**Point defects in crystals that contain tin: defect formation energy and maximum gap near the Fermi level**

This memo covers 15 point defects in crystals that contain tin. Their defect formation energy and maximum gap near the Fermi level were calculated with GPAW using LDA, and the results are tabulated below.

```
crystal	crystal structure	defect	defect formation energy (eV)	max. gap near the Fermi level (eV)
Be2SiSnN4	I-4	N vacancy, cell of 31 atoms	3.84	2.4
HfGeSn2O8	Cmm2	Sn vacancy (site 2 of 2), cell of 23 atoms	12.46	2.3
SiGeSnN4	P2_1/m	Si-on-Ge antisite, cell of 28 atoms	-2.38	1.9
SnSiO4	P-42_1m	O vacancy (3-fold site), cell of 23 atoms	4.91	1.9
SiGeSn2O8	C2/m	O vacancy (next to 1 Ge and 2 Sn), cell of 35 atoms	4.14	1.8
Cs2SnCl6	Fm-3m	H interstitial, cell of 37 atoms	0.92	1.8
MgSn2Br6	P-31m	Mg-on-Sn antisite, cell of 27 atoms	-2.19	1.8
GeSnO4	Cmmm	O vacancy (next to 1 Ge and 2 Sn), cell of 23 atoms	4.44	1.5
Si4SnC5	R3m	Si-on-Sn antisite, cell of 40 atoms	-3.07	1.3
Mg2SiSnN4	I-4	Mg vacancy (site 1 of 2), cell of 31 atoms	6.15	1.3
SnO2	P4_2/mnm	Sn vacancy, +3% biaxial strain in the (001) plane, cell of 23 atoms	7.07	1.2
Si7SnC8	F-43m	H interstitial, cell of 33 atoms	2.39	1.1
TiSnS4	I-4	Ti vacancy, cell of 29 atoms	4.11	0.9
MgSn2O4	Imma	Sn-on-Mg antisite, cell of 28 atoms	3.58	0.9
Si4Ge5Sn	Cm	Sn-on-Ge antisite (site 4 of 5), cell of 30 atoms	0.34	0.3
```

The maximum gap near the Fermi level and the defect formation energy do not appear to be related in any consistent way here. Of the crystals listed, the N vacancy in Be2SiSnN4 has the largest maximum gap near the Fermi level (2.4 eV) and the Sn-on-Ge antisite in Si4Ge5Sn the smallest (0.3 eV). All defects are taken as neutral. Energies refer to exchange of atoms with the pure elements.